This table collects the Young's modulus and formation energy of 14 crystals that contain indium. Each value was calculated in MACE with MACE-MPA-0.

| crystal | Young's modulus (GPa) | formation energy (eV/atom) |
|---|---|---|
| GaIn3Sb3P (Cm) | 50.75 | -0.1161 |
| ZnIn4CdS8 (F-43m) | 64.71 | -0.6129 |
| GaIn2Te3 (C2/m) | 44.43 | -0.2956 |
| Sc3Zn2InO8 (Cm) | 136.79 | -2.6542 |
| GaInSiGeO7 (P1) | 145.97 | -2.1264 |
| AlGa4In3Sb8 (Cm) | 58.07 | -0.1393 |
| GaIn2SbAs2 (P-3m1) | 55.42 | -0.0152 |
| Al3In3As4N2 (P3m1) | 53.47 | -0.2029 |
| Sc5InN6 (P-3m1) | 320.79 | -1.5763 |
| Al2Ga3InP3N3 (P31m) | 116.81 | -0.4519 |
| ScInO3 (cubic perovskite) | 128.17 | -2.0021 |
| AlGaIn3P5 (Cm) | 92.31 | -0.3407 |
| InNO4 (P3_121) | 128.26 | -0.6330 |
| Al2In2BiP3 (Pm) | 52.14 | -0.1724 |

The formation energy ranges from -2.6542 eV/atom for Sc3Zn2InO8 to -0.0152 eV/atom for GaIn2SbAs2. Crystals with a higher formation energy tend to have a lower Young's modulus. GaIn2SbAs2 and GaIn2Te3 run against this tendency. GaIn2SbAs2 has the higher formation energy of the two (-0.0152 eV/atom and -0.2956 eV/atom), while its Young's modulus is higher (55.42 GPa and 44.43 GPa). Another counterexample is given by AlGa4In3Sb8 and Al3In3As4N2. With -0.1393 eV/atom, the formation energy of AlGa4In3Sb8 is higher than the -0.2029 eV/atom of Al3In3As4N2, whereas the Young's modulus of AlGa4In3Sb8, 58.07 GPa, is higher than that of Al3In3As4N2, 53.47 GPa. Averaged over the 3 crystals that contain scandium, the formation energy is -2.0775 eV/atom. For the remaining crystals the mean is -0.4642 eV/atom.